For 9 crystals that contain caesium, I calculated the effective electron mass, effective hole mass and minimum direct gap with PBEsol in FLEUR. The results are in the table below. The column for mean atomic mass requires no calculation, since it follows from the formula.

```
crystal                     electron mass (mₑ)  hole mass (mₑ)  minimum direct gap (eV)  mean atomic mass (u)
Cs3I2Br (C2/m)                           0.281             1.1                     3.90                   122
CsPbBr3 (cubic perovskite)               0.192             0.1                     1.43                   116
Cs2LiBiBr6 (Fm-3m)                       0.476             1.4                     3.24                    96
CsPbCl3 (cubic perovskite)               0.251             0.2                     1.82                    89
Cs2SnPbCl6 (P4/mmm)                      0.200             0.1                     1.04                    80
CsKZnSe2 (P-4m2)                         0.288             1.0                     1.08                    79
CsF (rock salt)                          0.402             1.8                     5.64                    76
Cs2PtCl6 (Fm-3m)                         0.834             3.3                     1.93                    75
CsHfTlF6 (P3m1)                          0.976             2.6                     5.92                    70
```

There is a general tendency for the effective hole mass to be larger where the minimum direct gap is larger. This does not hold for Cs3I2Br and Cs2PtCl6. The minimum direct gap of Cs3I2Br is larger, at 3.90 eV against 1.93 eV, but its effective hole mass is smaller, at 1.1 mₑ against 3.3 mₑ. Taking separately the 3 crystals that contain lead, I find a mean minimum direct gap of 1.43 eV, compared with 3.62 eV for the other crystals. The largest minimum direct gap belongs to CsHfTlF6 (5.92 eV), and the smallest minimum direct gap to Cs2SnPbCl6 (1.04 eV).

Calculations of this kind do not show whether all of these crystals can actually be made, and some of them exist only on paper.